In the table, 10 point defects in crystals that contain germanium are listed together with their outward shift of the neighbours, defect formation energy and maximum shift of a host atom, obtained from PBEsol calculations performed in GPAW 26.7.0.

```json
[
  {"crystal": "Si3GeSn2N8", "crystal structure": "Pm", "defect": "Si vacancy (site 3 of 3), cell of 27 atoms", "mean outward shift of neighbours (Å)": 0.432, "defect formation energy (eV)": 9.670, "max. shift of a host atom (Å)": 1.0},
  {"crystal": "GeTe", "crystal structure": "R3m", "defect": "Te-on-Ge antisite, +1.6% biaxial strain in the (0001) plane, cell of 32 atoms", "mean outward shift of neighbours (Å)": 0.114, "defect formation energy (eV)": 0.750, "max. shift of a host atom (Å)": 0.2},
  {"crystal": "GeSb2Te3S", "crystal structure": "–", "defect": "Sb-on-S antisite, sheet, cell of 28 atoms", "mean outward shift of neighbours (Å)": 0.106, "defect formation energy (eV)": 1.150, "max. shift of a host atom (Å)": 0.3},
  {"crystal": "Si3Ge5Sn2", "crystal structure": "Imm2", "defect": "Ge-on-Si antisite (site 1 of 2), cell of 30 atoms", "mean outward shift of neighbours (Å)": 0.041, "defect formation energy (eV)": -0.082, "max. shift of a host atom (Å)": 0.0},
  {"crystal": "Si2Ge3", "crystal structure": "R-3m", "defect": "Ge-on-Si antisite (next to 4 Ge), cell of 30 atoms", "mean outward shift of neighbours (Å)": 0.039, "defect formation energy (eV)": 0.006, "max. shift of a host atom (Å)": 0.0},
  {"crystal": "SiGe", "crystal structure": "I-4m2", "defect": "Si-on-Ge antisite (next to 2 Ge and 2 Si), −0.8% biaxial strain in the (001) plane, cell of 30 atoms", "mean outward shift of neighbours (Å)": -0.040, "defect formation energy (eV)": -0.060, "max. shift of a host atom (Å)": 0.0},
  {"crystal": "Ge3TeSeS", "crystal structure": "Cm", "defect": "Ge-on-Se antisite, cell of 24 atoms", "mean outward shift of neighbours (Å)": -0.124, "defect formation energy (eV)": 1.516, "max. shift of a host atom (Å)": 0.2},
  {"crystal": "Si15Ge", "crystal structure": "Amm2", "defect": "Si vacancy (site 4 of 8), cell of 31 atoms", "mean outward shift of neighbours (Å)": -0.183, "defect formation energy (eV)": 3.337, "max. shift of a host atom (Å)": 0.3},
  {"crystal": "Si2Ge", "crystal structure": "C2/m", "defect": "Ge vacancy, −3% biaxial strain in the (001) plane, cell of 35 atoms", "mean outward shift of neighbours (Å)": -0.392, "defect formation energy (eV)": 2.517, "max. shift of a host atom (Å)": 0.5},
  {"crystal": "Si4Ge5Sn3", "crystal structure": "P3m1", "defect": "Ge vacancy (site 5 of 5), cell of 35 atoms", "mean outward shift of neighbours (Å)": -0.561, "defect formation energy (eV)": 0.565, "max. shift of a host atom (Å)": 0.7}
]
```

The defect formation energies roughly follow the maximum shifts of a host atom, with the higher defect formation energies found mostly among the crystals of larger maximum shift of a host atom. A counterexample is the Ge vacancy in Si4Ge5Sn3, whose maximum shift of a host atom (0.7 Å) is larger than that of the Ge-on-Se antisite in Ge3TeSeS (0.2 Å) but whose defect formation energy (0.565 eV) is lower than the value for the Ge-on-Se antisite in Ge3TeSeS (1.516 eV).

Energies are given for neutral defects, with the pure elements as reference for the exchanged atoms.